Shear modulus and formation energy of crystals of space group P2_1/m

Calculated values of shear modulus and formation energy for 13 crystals of space group P2_1/m follow. All runs used PET-OMat-S in UPET.

| crystal | shear modulus (GPa) | formation energy (eV/atom) |
|---|---|---|
| PdPtGe2 | 47 | −0.47 |
| ZrHfTaN3 | 111 | −1.53 |
| CoNiSiGe | 64 | −0.38 |
| NiRuGe2 | 57 | −0.25 |
| PdPtSiGe | 49 | −0.55 |
| Ti2BC | 135 | −0.77 |
| Al3CoNi2 | 70 | −0.63 |
| ZrTiSi2 | 88 | −0.83 |
| ZrNbSi2 | 97 | −0.76 |
| Ni3Si2Ge | 55 | −0.36 |
| CoPdSi2 | 68 | −0.53 |
| AgMo | 54 | 0.40 |
| LiPdPt3 | 67 | −0.32 |

The shear modulus tends to be lower where the formation energy is higher. LiPdPt3 runs against this: its formation energy is higher than that of PdPtSiGe (−0.32 eV/atom against −0.55 eV/atom), but its shear modulus is higher (67 GPa against 49 GPa). The 3 crystals that contain zirconium have a mean shear modulus of 99 GPa, the others one of 67 GPa.